## How vanadium vacancies compare in outward shift of the neighbours and defect formation energy

Calculations with MACE-MPA-0 in MACE supply the outward shift of the neighbours and defect formation energy of 6 vanadium vacancies, which the following table sets side by side.

| crystal | crystal structure | defect | mean outward shift of neighbours (Å) | defect formation energy (eV) |
|---|---|---|---|---|
| TiVIn3Cu3 | P4mm | V vacancy, cell of 31 atoms | −0.12 | −1.020 |
| Ti3V2Si3 | P6_3/mcm | V vacancy, cell of 31 atoms | −0.03 | 2.645 |
| HfNb2VC4 | R3m | V vacancy, cell of 31 atoms | 0.08 | 5.125 |
| VAlC2 | R3m | V vacancy, cell of 27 atoms | 0.45 | 5.150 |
| VGe3 | Pm-3n | V vacancy, cell of 31 atoms | 0.06 | 1.534 |
| V4C3N | Pm-3m | V vacancy (next to 4 C and 2 N), cell of 31 atoms | 0.03 | 3.568 |

The V vacancy in VAlC2 has the largest outward shift of the neighbours in the table, 0.45 Å, while the V vacancy in TiVIn3Cu3 has the smallest, −0.12 Å. Crystals with a larger outward shift of the neighbours mostly have a higher defect formation energy as well. With an outward shift of the neighbours of 0.06 Å, the V vacancy in VGe3 outranks the V vacancy in Ti3V2Si3 at −0.03 Å. Its defect formation energy, however, comes out lower: 1.534 eV for the V vacancy in VGe3 against 2.645 eV for the V vacancy in Ti3V2Si3. The 3 crystals that contain carbon have a mean outward shift of the neighbours of 0.19 Å, while the others average −0.03 Å.

The defect energies apply to neutral defects and count atoms as exchanged with the pure elements.